### Computed mean nearest-neighbour distance and band gap of crystals of space group P1

The following mean nearest-neighbour distance and band gap values were obtained from VASP calculations with PBE. The set comprised 15 crystals of space group P1.

```
crystal,mean nearest-neighbour distance (Å),band gap (eV)
CsRbLu2Se4,3.008,1.96
Zr2N2O,2.091,1.95
Al3In5O12,1.978,1.71
Cs4Ga3BSe12,2.596,1.61
SiGe4SnN8,1.828,1.38
MgZn2HgSe2S2,2.436,0.99
Ba3SrIn4O10,2.229,0.94
Hf2Sn2TeSe4S3,2.484,0.78
Ba2Se3S,2.661,0.74
Pb4TeS3,3.024,0.59
Al5Ga3Sb7As,2.634,0.18
PdPt3Bi3Sb5,2.732,0.00
AlIn4Sb4As,2.697,0.00
HfW3O8,2.048,0.00
CoCuAs2P2,2.275,0.00
```

Of all entries, Pb4TeS3 had the largest mean nearest-neighbour distance (3.024 Å) and SiGe4SnN8 the smallest (1.828 Å). Sorting the entries by mean nearest-neighbour distance did not bring any order into the band gap. A pair with almost equal mean nearest-neighbour distance but distinct band gap was Cs4Ga3BSe12 and Al5Ga3Sb7As: 2.596 Å and 2.634 Å, against 1.61 eV and 0.18 eV.

Band gaps calculated with PBE were usually smaller than measured ones.